Point defects in crystals that contain arsenic: change in volume per atom and distance to the site's neighbours

The table lists the change in volume per atom and distance to the site's neighbours of 8 point defects in crystals that contain arsenic. All values were calculated with PBEsol in the unnamed plane-wave code.

| crystal | crystal structure | defect | change in volume (%) | mean distance to neighbours (Å) |
|---|---|---|---|---|
| Ga5InAs6 | Pm | Si-doped, cell of 48 atoms | −0.196 | 2.3883 |
| Ga3In3SbAs5 | P3m1 | P-doped, cell of 48 atoms | −0.450 | 2.4929 |
| ScIrAs | P-62m | 11.1% S | −0.069 | 2.5992 |
| AlIn6As7 | Cm | Cd-doped, cell of 28 atoms | −0.503 | 2.6074 |
| Ga2InAs3 | Cm | 25% Sn, +0.8% biaxial strain in the (10-10) plane | 3.908 | 2.6580 |
| CdSnAs2 | I-42d | 25% In | 1.962 | 2.6670 |
| AlGa5As3P3 | Pm | Te-doped, cell of 24 atoms | 2.950 | 2.6711 |
| LaAs | rock salt | 12.5% Sn | 2.043 | 3.1481 |

The distance to the site's neighbours is largest for LaAs with 12.5% Sn (3.1481 Å) and smallest for Si-doped Ga5InAs6 (2.3883 Å). The distance to the site's neighbours mostly goes up with the change in volume per atom.

The tendency does not hold for Si-doped Ga5InAs6 and Cd-doped AlIn6As7. With −0.196 %, Si-doped Ga5InAs6 has a larger change in volume per atom than Cd-doped AlIn6As7 (−0.503 %), while its distance to the site's neighbours, 2.3883 Å, is smaller than that of Cd-doped AlIn6As7 (2.6074 Å). Crystals that contain indium (4 of them) average 2.5366 Å in distance to the site's neighbours, against 2.7713 Å for the remainder.